For each of 18 boron vacancies, we calculated the maximum shift of a host atom and defect formation energy with PET-OMat-S, using UPET 0.3.1, and the results are collected in the table below.

```
crystal	crystal structure	defect	max. shift of a host atom (Å)	defect formation energy (eV)
FeCoB2	Pmn2_1	B vacancy (site 1 of 2), cell of 31 atoms	0.061	1.15
BC2N	Pmm2	B vacancy, cell of 31 atoms	0.141	5.85
MgTiB2O6	R-3	B vacancy, cell of 39 atoms	0.322	9.85
B8PN7	Cm	B vacancy (site 3 of 8), cell of 47 atoms	0.257	5.61
AlB4P5	Cm	B vacancy (site 2 of 4), cell of 29 atoms	0.509	2.78
InBSbP	R3m	B vacancy, cell of 27 atoms	0.531	0.67
YB4	P4/mbm	B vacancy (site 1 of 3), cell of 39 atoms	0.233	1.71
SnPbB2O6	R-3	B vacancy, cell of 39 atoms	0.445	9.67
AlB5As6	Pm	B vacancy (site 4 of 5), cell of 23 atoms	0.181	1.48
LaAl2Ru2B	P4/mmm	B vacancy, cell of 23 atoms	0.140	1.78
LaB4C2	Amm2	B vacancy (5-fold site), cell of 27 atoms	0.248	0.64
AlBN2	P3m1	B vacancy (site 2 of 2), −2% biaxial strain in the (0001) plane, cell of 31 atoms	0.297	6.76
Fe2B	I4/mcm	B vacancy, cell of 23 atoms	0.074	1.51
RuReB4	P-6m2	B vacancy (site 2 of 2), cell of 23 atoms	0.044	1.99
MgBC	P-6m2	B vacancy, cell of 35 atoms	0.272	1.62
B2AsN	P-4m2	B vacancy, cell of 31 atoms	0.375	-1.63
YNi2B2C	I4/mmm	B vacancy, cell of 29 atoms	0.099	2.49
GdB6	Pm-3m	B vacancy, cell of 27 atoms	0.064	2.97
```

In this table the maximum shift of a host atom and the defect formation energy show no clear relation to each other. If we separate out the 3 crystals that contain phosphorus, their maximum shift of a host atom averages 0.432 Å, against 0.200 Å for the others. The defect energies in this report are for neutral defects, with atoms exchanged with the pure elements.